**Maximum gap near the Fermi level and maximum shift of a host atom for point defects in crystals that contain phosphorus**

Listed: maximum gap near the Fermi level and maximum shift of a host atom of 9 point defects in crystals that contain phosphorus. All values were calculated with r2SCAN in the unnamed code.

| crystal | crystal structure | defect | max. gap near the Fermi level (eV) | max. shift of a host atom (Å) |
|---|---|---|---|---|
| Ga6AsP5 | P3m1 | As-on-Ga antisite (site 2 of 6), cell of 36 atoms | 0.57 | 0.14 |
| Li6PBrO5 | F-43m | O vacancy (4-fold site), cell of 51 atoms | 5.19 | 0.14 |
| Ga2In6As7P | Pm | Li interstitial, cell of 33 atoms | 0.27 | 0.09 |
| Al2Ga4P5N | C2 | Ga vacancy (next to 4 P), cell of 35 atoms | 0.83 | 0.32 |
| Cu4SnP10 | R3m | Cu vacancy (3-fold site), cell of 29 atoms | 0.74 | 0.09 |
| HgP4 | P2_1/c | P-on-Hg antisite, cell of 40 atoms | 0.42 | 0.69 |
| Al2In5P5N2 | Imm2 | H interstitial, cell of 29 atoms | 0.41 | 0.30 |
| Ga3AsP2 | P3m1 | As-on-P antisite (site 1 of 2), cell of 24 atoms | 1.62 | 0.07 |
| AlP | wurtzite | F interstitial, cell of 37 atoms | 2.28 | 0.26 |

In this set, the maximum shift of a host atom and the maximum gap near the Fermi level appear unrelated. Of all entries, the maximum gap near the Fermi level is largest for the O vacancy in Li6PBrO5, at 5.19 eV, and smallest for the Li interstitial in Ga2In6As7P, at 0.27 eV.